In this round I calculated change in volume per atom and distance to the site's neighbours for 11 point defects in crystals that contain indium using the unnamed plane-wave code with PBEsol, and I list the values here.

```
crystal     crystal structure                                                                defect  change in volume (%)  mean distance to neighbours (Å)
InGaZnO4                  R3m                                            Co-doped, cell of 28 atoms                 -3.66                            1.966
Sc4InN3              P6_3/mmc                                            Ta-doped, cell of 48 atoms                 -0.71                            2.077
InAs              zinc blende                                            Fe-doped, cell of 32 atoms                 -2.05                            2.376
AlIn4As2P3                R3m                                                               16.7% C                 -2.38                            2.476
GaIn3AsN3                  Cm                      16.7% S, +1% biaxial strain in the (11-20) plane                  2.44                            2.532
In3Sb2As                 Imm2  Si-doped, +2.25% biaxial strain in the (001) plane, cell of 30 atoms                 -1.28                            2.610
Al2GaInP4                 R3m                                            Pb-doped, cell of 32 atoms                  2.52                            2.639
GaIn4SbP4                 R3m                                            Se-doped, cell of 30 atoms                  1.71                            2.683
InAgSe2                  R-3m                                                              7.14% Bi                  2.06                            2.949
Zr3AlIn2               P4/mmm                                            Sn-doped, cell of 24 atoms                  1.03                            3.024
In4Ag3Sb                   Pm                                                              8.33% Pb                  2.65                            3.206
```

Among these results, Co-doped InGaZnO4 has the smallest distance to the site's neighbours (1.966 Å) and In4Ag3Sb with 8.33% Pb the largest distance to the site's neighbours (3.206 Å). On the whole, a larger change in volume per atom is mostly found in the crystals whose distance to the site's neighbours is larger.

The trend fails for Sn-doped Zr3AlIn2 and GaIn3AsN3 with 16.7% S. Sn-doped Zr3AlIn2 leads in distance to the site's neighbours, 3.024 Å to 2.532 Å, and yet its change in volume per atom of 1.03 % is smaller than the 2.44 % of GaIn3AsN3 with 16.7% S. The mean distance to the site's neighbours differs between the two groups, at 2.833 Å for the 3 crystals that contain antimony and 2.505 Å for all others.